## Table of effective hole mass, lattice parameter b and minimum direct gap for crystals of space group Pm that contain selenium

Below are the effective hole mass, lattice parameter b and minimum direct gap of 7 crystals of space group Pm that contain selenium. The values come from GFN1-xTB calculations done in tblite 0.8.0, not from measurement.

```json
[
  {"crystal": "W2Mo2TeSe7", "hole mass (mₑ)": 0.8, "b (Å)": 3.33, "minimum direct gap (eV)": 1.2},
  {"crystal": "W2Mo2Se5S3", "hole mass (mₑ)": 1.1, "b (Å)": 3.28, "minimum direct gap (eV)": 1.5},
  {"crystal": "W2Mo2Se3S5", "hole mass (mₑ)": 1.0, "b (Å)": 3.26, "minimum direct gap (eV)": 1.5},
  {"crystal": "W4Se7S", "hole mass (mₑ)": 0.8, "b (Å)": 3.27, "minimum direct gap (eV)": 1.5},
  {"crystal": "W4Se5S3", "hole mass (mₑ)": 0.7, "b (Å)": 3.25, "minimum direct gap (eV)": 1.6},
  {"crystal": "W3MoSe4S4", "hole mass (mₑ)": 0.8, "b (Å)": 3.25, "minimum direct gap (eV)": 1.6},
  {"crystal": "W4SeS7", "hole mass (mₑ)": 0.7, "b (Å)": 3.21, "minimum direct gap (eV)": 1.9}
]
```

W2Mo2TeSe7 has the largest lattice parameter b in the table, 3.33 Å, and W4SeS7 the smallest, 3.21 Å. As a rule, the lattice parameter b tends to be smaller where the minimum direct gap is larger. Averaged over the 4 crystals that contain molybdenum, the lattice parameter b is 3.28 Å. For the rest it is 3.24 Å.